## Computed maximum atomic spin moment and maximum gap near the Fermi level in point defects in crystals that contain oxygen

Shown below are 12 point defects in crystals that contain oxygen with their maximum atomic spin moment and maximum gap near the Fermi level. All values were calculated with LAK using VASP. Before these calculations, the structures were relaxed with a different method, PBEsol.

| crystal | crystal structure | defect | max. spin moment of an atom (μB) | max. gap near the Fermi level (eV) |
|---|---|---|---|---|
| Li2MnO2 | P-3m1 | 25% N | 4.494 | 0.46 |
| WO3 | ReO3 type | H interstitial, cell of 33 atoms | 0.386 | 0.82 |
| HfTi3O8 | Cmmm | 12.5% N | 0.558 | 1.26 |
| Mg4ZnO5 | C2/m | As-doped, cell of 30 atoms | 0.370 | 1.86 |
| MgCr2O4 | I4_1/amd | Zn-doped, cell of 28 atoms | 2.832 | 2.75 |
| ZrHfO4 | Pc | Hf vacancy, cell of 23 atoms | 0.712 | 3.34 |
| CaMg4O5 | R-3m | 6.67% P | 0.330 | 3.37 |
| ScAl2InO6 | R3 | In vacancy, cell of 39 atoms | 0.536 | 3.93 |
| ZrHf3O8 | Amm2 | La-doped, cell of 24 atoms | 0.450 | 4.32 |
| MgGeO3 | R-3 | Mg vacancy, cell of 39 atoms | 0.307 | 4.59 |
| ZrGeO4 | I4_1/a | Ga-doped, cell of 24 atoms | 0.112 | 4.71 |
| SiO2 | P4_12_12 | 25% B | 0.224 | 5.83 |

Crystals with a larger maximum atomic spin moment tend to have a smaller maximum gap near the Fermi level. The trend does not hold everywhere. Compared with the H interstitial in WO3, the Hf vacancy in ZrHfO4 has a larger maximum atomic spin moment (0.712 μB against 0.386 μB), but its maximum gap near the Fermi level is larger (3.34 eV against 0.82 eV). Among these crystals, the maximum gap near the Fermi level is largest for SiO2 with 25% B and smallest for Li2MnO2 with 25% N, at 5.83 eV and 0.46 eV respectively.